Calculated values of formation energies for crystals of two elements

For 11 crystals of two elements, the table gives the formation energies as we calculate them with r2SCAN+D4, using the unnamed code. The formula alone gives the mean atomic mass, so this column is not a calculated result.

```
crystal             mean atomic mass (u)  formation energy (eV/atom)
AuAl2 (fluorite)                      84                      −0.466
GaAs (rock salt)                      72                      −0.053
SiC (rock salt)                       20                       0.474
PbSe (zinc blende)                   143                      −0.406
CoAl (CsCl type)                      43                      −0.559
NiSi2 (fluorite)                      38                      −0.382
ZrSi2 (Cmcm)                          49                      −0.686
CsH (rock salt)                       67                      −0.316
Li2O2 (P6_3/mmc)                      11                      −1.561
Rh2Ge (Pnma)                          93                      −0.482
V2O5 (C2/m)                           26                      −2.334
```

V2O5 gives the lowest formation energy we find in this table, −2.334 eV/atom, while SiC gives the highest formation energy, 0.474 eV/atom. The formation energy does not follow the mean atomic mass in any clear way in this set.